Lead-doped crystals: change in volume per atom, substitution energy and distance to the site's neighbours

We consider here 14 lead-doped crystals, whose change in volume per atom, substitution energy and distance to the site's neighbours were computed with PET-OMat-S in UPET and are listed in the table that follows.

| crystal | crystal structure | defect | change in volume (%) | substitution energy (eV) | mean distance to neighbours (Å) |
|---|---|---|---|---|---|
| AlInCu2O4 | C2/m | Pb-doped, cell of 32 atoms | 6.6 | 5.14 | 2.457 |
| AlGa5Sb6 | P3m1 | Pb-doped, cell of 36 atoms | 2.1 | 0.98 | 2.949 |
| Sr6TaO8 | Fm-3m | Pb-doped, cell of 30 atoms | 1.4 | 2.49 | 2.821 |
| Sc2AlN3 | Cmc2_1 | Pb-doped, cell of 36 atoms | 3.1 | 5.77 | 2.220 |
| Al4As3P | P-43m | Pb-doped, cell of 32 atoms | 2.1 | 1.88 | 2.718 |
| Al7GaN8 | Cmmm | Pb-doped, cell of 32 atoms | 5.4 | 8.31 | 2.239 |
| AlRu | CsCl type | Pb-doped, cell of 32 atoms | 2.7 | 2.45 | 2.820 |
| Al2Ga3InN6 | P-4m2 | Pb-doped, cell of 48 atoms | 0.7 | 2.10 | 2.192 |
| AlSb | zinc blende | Pb-doped, cell of 54 atoms | 1.2 | 1.01 | 2.938 |
| AlIn3PN3 | P3m1 | Pb-doped, cell of 32 atoms | 1.7 | 1.97 | 2.317 |
| GaSb | zinc blende | Pb-doped, cell of 32 atoms | 2.4 | 0.96 | 2.943 |
| Ga3AlN4 | P-43m | Pb-doped, cell of 32 atoms | 3.7 | 5.60 | 2.185 |
| AlInP2 | P3m1 | Pb-doped, cell of 36 atoms | 2.2 | 1.98 | 2.710 |
| BaF2 | fluorite | Pb-doped, cell of 24 atoms | -1.6 | 4.46 | 2.646 |

On the whole, crystals with a larger distance to the site's neighbours have a lower substitution energy, though the tendency is not without exceptions. The tendency does not hold for Pb-doped AlInCu2O4 and Pb-doped Al2Ga3InN6. Although the distance to the site's neighbours of Pb-doped AlInCu2O4 is larger (2.457 Å as against 2.192 Å), its substitution energy of 5.14 eV is higher than the 2.10 eV of Pb-doped Al2Ga3InN6. The 5 crystals that contain nitrogen have a mean distance to the site's neighbours of 2.231 Å, the remainder one of 2.778 Å. Of the crystals in the table, Pb-doped AlGa5Sb6 has the largest distance to the site's neighbours, at 2.949 Å, and Pb-doped Ga3AlN4 the smallest, at 2.185 Å. Pb-doped Sc2AlN3 and Pb-doped Al2Ga3InN6 have almost the same distance to the site's neighbours (2.220 Å and 2.192 Å), but clearly different substitution energies: 5.77 eV and 2.10 eV.